# Minimum direct gaps calculated for crystals of space group I-4

In this example, 15 crystals of space group I-4 are compared. Their minimum direct gaps were calculated with HSE06, using VASP. For the relaxation of the crystal structures, which was done before these calculations, PBE had been used. The column of mean atomic mass was not produced by the calculations. It is simply worked out from the formula.

```
crystal     minimum direct gap (eV)  mean atomic mass (u)
Si5GeN8                       5.266                    23
SiGeO4                        6.565                    27
Al5AsP4                       2.712                    33
ScZr2TaO8                     5.407                    45
Zr2SiPbO8                     3.573                    45
Hf2VAlO8                      3.166                    47
GeSn5N8                       1.266                    56
ScHf2TaO8                     5.505                    59
ZnHgSiS4                      3.050                    60
AlIn4P5                       1.722                    64
Li2ZnSnSe4                    2.427                    64
Hf5GeN8                       3.049                    77
ZnHgSiSe4                     2.207                    87
AlIn4Sb5                      0.445                   110
ZnHgSiTe4                     1.770                   115
```

The minimum direct gap ranges from 0.445 eV for AlIn4Sb5 to 6.565 eV for SiGeO4. When the crystals are compared in pairs, the one with the higher mean atomic mass usually has the smaller minimum direct gap.

An exception to this tendency is formed by ScHf2TaO8 and Al5AsP4. The mean atomic mass of ScHf2TaO8 is higher (59 u against 33 u), yet its minimum direct gap (5.505 eV) is larger than that of Al5AsP4 (2.712 eV). A second case of this kind is given by Hf5GeN8 and GeSn5N8. The mean atomic mass is 77 u for Hf5GeN8 and 56 u for GeSn5N8, so it is higher for Hf5GeN8. The minimum direct gap, however, is 3.049 eV for Hf5GeN8 and 1.266 eV for GeSn5N8, which means that it is larger for Hf5GeN8. The table can be split into the 5 crystals that contain oxygen and the rest. The mean minimum direct gap is 4.843 eV for the first group and 2.391 eV for the second.